The following table collects density and volume per atom for 6 crystals of space group P4/mmm that contain sulfur. These are calculated values, obtained with LDA using SIESTA.

| crystal | density (g/cm³) | volume per atom (Å³) |
|---|---|---|
| Pb4Te2SeS | 8.24 | 30.11 |
| Pb2SeS | 8.17 | 26.70 |
| SrPbS2 | 5.80 | 25.68 |
| CdHgS2 | 7.98 | 19.63 |
| CaCuS2 | 3.72 | 18.72 |
| MgZnS2 | 3.90 | 16.35 |

There is a tendency in the table for the density to be higher where the volume per atom is larger. We should not read too much into this tendency. For SrPbS2 the volume per atom is 25.68 Å³ and for CdHgS2 it is 19.63 Å³, so SrPbS2 has the larger volume per atom. Its density, however, is lower, at 5.80 g/cm³ against 7.98 g/cm³. A useful relation here is that the density is the mean atomic mass divided by the volume per atom, where mass in u divided by volume in Å³, times 1.6605, gives g/cm³. LDA usually gives volumes slightly smaller than measured, and so densities slightly too high.